Here we consider 7 point defects in crystals that contain calcium and report their density of states near the Fermi level and maximum atomic spin moment, which were calculated at the PBEsol level with the unnamed code.

```
crystal    crystal structure                        defect  DOS within 0.4 eV of the Fermi level (states/eV per atom)  max. spin moment of an atom (μB)
CaYMg4                 F-43m    Mn-doped, cell of 24 atoms                                                       0.86                               3.8
CaNi4O8                 R-3m    Au-doped, cell of 26 atoms                                                       0.43                               1.4
CaRuO3                  Pnma     S-doped, cell of 40 atoms                                                       0.65                               0.8
CaNi3O4                Pm-3n  Ca vacancy, cell of 31 atoms                                                       0.68                               0.1
CaRuPb2O6                R-3    In-doped, cell of 30 atoms                                                       0.37                               1.2
CaIrO3                  Cmcm     N-doped, cell of 30 atoms                                                       0.49                               0.3
CaFeSO                P6_3mc  Ca vacancy, cell of 31 atoms                                                       0.63                               2.9
```

The largest maximum atomic spin moment in the table belongs to Mn-doped CaYMg4 (3.8 μB), and the smallest to the Ca vacancy in CaNi3O4 (0.1 μB). For these crystals, the density of states near the Fermi level and the maximum atomic spin moment appear to vary independently of one another.